The following table gives the minimum direct gaps of 10 crystals that contain gallium, as calculated in GPAW 26.7.0 with PBE0@PBE. Structural relaxation was done in advance with r2SCAN, and these calculations start from the relaxed structures. The mean atomic mass is taken from the formula of each crystal and was not calculated.

| crystal | structure | minimum direct gap (eV) | mean atomic mass (u) |
|---|---|---|---|
| AlGa2As3 | I-4m2 | 2.21 | 65 |
| GaAlN2 | Cm | 5.01 | 31 |
| Al2GaN3 | C222 | 5.25 | 28 |
| Zn2Ga3InO8 | R-3m | 4.45 | 42 |
| Al2GaInSbAs3 | Cm | 1.86 | 73 |
| YGa2InN4 | I-4 | 3.20 | 50 |
| Al4GaP5 | Imm2 | 2.97 | 33 |
| Ga6AsP5 | C222 | 2.83 | 54 |
| AlGa2Sb2As | Imm2 | 1.49 | 81 |
| GaB2As3 | Imm2 | 2.20 | 53 |

- The minimum direct gap ranges from 1.49 eV for AlGa2Sb2As to 5.25 eV for Al2GaN3.
- The minimum direct gap and the mean atomic mass mostly move in opposite directions. A crystal with a larger minimum direct gap usually has a lower mean atomic mass.
- Compare AlGa2As3 and GaB2As3: the minimum direct gap is larger for AlGa2As3 (2.21 eV as opposed to 2.20 eV), yet the mean atomic mass of AlGa2As3 is higher, at 65 u against 53 u.
- The 5 crystals that contain arsenic have a mean minimum direct gap of 2.12 eV. For the others, the mean is 4.18 eV.